Calculated band gap and formation energy of crystals that contain silicon

The table lists the band gap and formation energy of 10 crystals that contain silicon, calculated with PBE in Quantum ESPRESSO.

| crystal | structure | band gap (eV) | formation energy (eV/atom) |
|---|---|---|---|
| HfSiO4 | P-3m1 | 3.94 | -2.90 |
| Ni2PtSi4Ge | P2/m | 0.00 | -0.25 |
| SiGe11 | P3m1 | 0.00 | 0.02 |
| MnSi | P2_13 | 0.00 | -0.47 |
| Si3SnO8 | P3 | 3.34 | -2.40 |
| ZrTiSi2 | Pmmm | 0.00 | -0.52 |
| Cs3La3Si2Br4 | Cc | 0.69 | -1.12 |
| Bi2SiO5 | Cmc2_1 | 2.72 | -1.83 |
| ZnSiP2 | I-42d | 1.36 | -0.33 |
| CoIrSi2 | P4/mmm | 0.00 | -0.33 |

As a rule, a larger band gap goes with a lower formation energy, though the pattern is not strict. ZnSiP2 and ZrTiSi2 go against this tendency. The band gap of ZnSiP2 is larger (1.36 eV against 0.00 eV), while its formation energy is higher: -0.33 eV/atom against -0.52 eV/atom. A mean band gap of 3.33 eV is found for the 3 crystals that contain oxygen, against 0.29 eV for all other entries.

Band gaps calculated with PBE are usually smaller than measured ones.